# Computed distance to the site's neighbours, substitution energy and change in volume per atom for selected chlorine-doped crystals that contain selenium

Using the unnamed code with rVV10, the distance to the site's neighbours, substitution energy and change in volume per atom were calculated for each of 8 chlorine-doped crystals that contain selenium, and the table records the results.

<table>
<tr><th>crystal</th><th>crystal structure</th><th>defect</th><th>mean distance to neighbours (Å)</th><th>substitution energy (eV)</th><th>change in volume (%)</th></tr>
<tr><td>Bi2Se3</td><td>R-3m</td><td>Cl-doped, cell of 35 atoms</td><td>3.2077</td><td>-0.6</td><td>0.6</td></tr>
<tr><td>Bi4Se3</td><td>R-3m</td><td>Cl-doped, cell of 28 atoms</td><td>2.9961</td><td>-0.4</td><td>0.4</td></tr>
<tr><td>Sn2SeS</td><td>Pmn2_1</td><td>Cl-doped, cell of 32 atoms</td><td>2.9614</td><td>-0.1</td><td>0.0</td></tr>
<tr><td>TaSn2Se4S2</td><td>P3m1</td><td>Cl-doped, cell of 36 atoms</td><td>2.8556</td><td>-0.8</td><td>1.1</td></tr>
<tr><td>Zr2Hf3Se7S3</td><td>P3m1</td><td>Cl-doped, cell of 45 atoms</td><td>2.7554</td><td>0.0</td><td>0.1</td></tr>
<tr><td>Pt5Te2Se8</td><td>C2/m</td><td>Cl-doped, cell of 30 atoms</td><td>2.6935</td><td>0.1</td><td>0.2</td></tr>
<tr><td>NbSe2</td><td>P6_3/mmc</td><td>Cl-doped, cell of 24 atoms</td><td>2.6440</td><td>-1.2</td><td>-0.2</td></tr>
<tr><td>WMo3Te7Se</td><td>P3m1</td><td>Cl-doped, cell of 48 atoms</td><td>2.5467</td><td>-0.4</td><td>-0.8</td></tr>
</table>

In this set, the substitution energy ranged from -1.2 eV for Cl-doped NbSe2 to 0.1 eV for Cl-doped Pt5Te2Se8. We found no clear connection between change in volume per atom and substitution energy among these crystals.